Crystals of two elements: densities of states near the Fermi level

Values of densities of states near the Fermi level for 10 crystals of two elements are given below. They were computed with Elk 10.4.9 using PBE. All structures had been relaxed beforehand using PBEsol. The column for mean atomic mass is computed from the formula alone.

| crystal | structure | mean atomic mass (u) | DOS within 0.2 eV of the Fermi level (states/eV per atom) |
|---|---|---|---|
| NbRu | WC type | 97 | 1.14 |
| Tl6Mo | Fm-3m | 189 | 0.98 |
| Cr3Ge | Pm-3n | 57 | 0.74 |
| CoMo2 | Fmmm | 84 | 0.57 |
| Ta2W3 | C2/m | 183 | 0.52 |
| ZnTe | rock salt | 96 | 0.48 |
| InP | WC type | 73 | 0.48 |
| GaIn3 | Cmmm | 104 | 0.44 |
| BaSi | Cmcm | 83 | 0.31 |
| Ag3Au | Cu3Au type | 130 | 0.31 |

Across the listed crystals, density of states near the Fermi level and mean atomic mass vary without a clear connection.